For 15 films that contain nitrogen, the table gives the ionisation energy, electron affinity and minimum direct gap, all calculated in CP2K 2026.2 at the LDA level. The structures used here come from an earlier relaxation with PBE.

\begin{tabular}{lrrrrr}
\hline
crystal & crystal structure & film & ionisation energy (eV) & electron affinity (eV) & minimum direct gap (eV) \\
\hline
Y2Sc2InN5(110) & I4/mmm & 4.7 Å & 3.7 & 3.35 & 0.32 \\
CdGeN2(11-20) & R3m & 8.4 Å & 5.5 & 5.35 & 0.34 \\
Y3In2N5(11-20) & R-3m & 6.9 Å & 4.0 & 3.50 & 0.48 \\
Sc2AlN3(010) & Immm & 8.9 Å & 4.2 & 3.67 & 0.56 \\
In5As4N(11-20) & R3m & 6.3 Å & 5.0 & 4.61 & 0.58 \\
InN(110) & zinc blende & 7.1 Å & 5.6 & 5.05 & 0.69 \\
Sc3Al2N5(010) & Immm & 6.6 Å & 4.3 & 3.63 & 0.69 \\
ScN(110) & rock salt & 9.6 Å & 3.8 & 3.39 & 0.70 \\
Al2Ga2PN3(11-20) & P3m1 & 8.3 Å & 4.9 & 4.15 & 0.74 \\
MgSnN2(11-20) & P-6m2 & 3.7 Å & 5.1 & 4.86 & 0.78 \\
YSc2AlN4(11-20) & R3m & 4.8 Å & 3.9 & 2.70 & 1.19 \\
Sc4InN5(001) & I4/m & 4.5 Å & 4.3 & 2.94 & 1.39 \\
Si3N4(0001) & P6\_3/m & 4.4 Å & 6.3 & 4.91 & 1.42 \\
YAlN2(11-20) & R3m & 3.4 Å & 3.6 & 2.22 & 1.51 \\
GaAlN2(100) & Pmn2\_1 & 6.3 Å & 6.1 & 3.96 & 2.19 \\
\hline
\end{tabular}

Among these, CdGeN2(11-20) has the largest electron affinity (5.35 eV) and YAlN2(11-20) has the smallest electron affinity (2.22 eV). There is a general tendency here: the ionisation energy is mostly higher where the electron affinity is larger. MgSnN2(11-20) doesn't follow this tendency: its electron affinity is larger than that of GaAlN2(100) (4.86 eV against 3.96 eV), yet its ionisation energy is lower (5.1 eV against 6.1 eV). Y3In2N5(11-20) breaks the pattern too when set against Sc4InN5(001). Its electron affinity is larger (3.50 eV compared with 2.94 eV), but the ionisation energy of Y3In2N5(11-20) (4.0 eV) is lower than that of Sc4InN5(001) (4.3 eV).